Calculated values of density and volume per atom for 12 crystals that contain bromine follow. Method: PBE+D3(BJ). Program: VASP 6.6.1. Unlike the other columns, the mean atomic mass comes from the formula alone.

| crystal | density (g/cm³) | volume per atom (Å³) | mean atomic mass (u) |
|---|---|---|---|
| TlBr (CsCl type) | 7.50 | 31.46 | 142.1 |
| CsPbBr3 (cubic perovskite) | 4.62 | 41.73 | 116.0 |
| ZnW2Br4 (P-3m1) | 8.42 | 21.21 | 107.5 |
| Ta4S4Br (P-3m1) | 9.28 | 18.53 | 103.5 |
| CsSnBr3 (cubic perovskite) | 4.14 | 39.37 | 98.3 |
| WBr2Cl2 (Cmmm) | 4.02 | 34.26 | 82.9 |
| RbBr (rock salt) | 3.36 | 40.89 | 82.7 |
| WBrCl3O (P1) | 4.37 | 24.48 | 64.3 |
| Si2Br3 (P-3m1) | 3.46 | 28.40 | 59.2 |
| LiBr (wurtzite) | 3.02 | 23.90 | 43.4 |
| H4BrN (P-43m) | 2.58 | 10.52 | 16.3 |
| NaH12BrO6 (P1) | 1.20 | 14.56 | 10.5 |

The density ranges from 1.20 g/cm³ for NaH12BrO6 to 9.28 g/cm³ for Ta4S4Br. Density and mean atomic mass tend to rise together: a higher density mostly means a higher mean atomic mass. Ta4S4Br and TlBr run against the tendency. Ta4S4Br has the higher density, 9.28 g/cm³ against 7.50 g/cm³, yet the lower mean atomic mass, 103.5 u against 142.1 u. The lower density of TlBr follows from its volume per atom, 31.46 Å³ against 18.53 Å³ for Ta4S4Br, which outweighs its heavier atoms.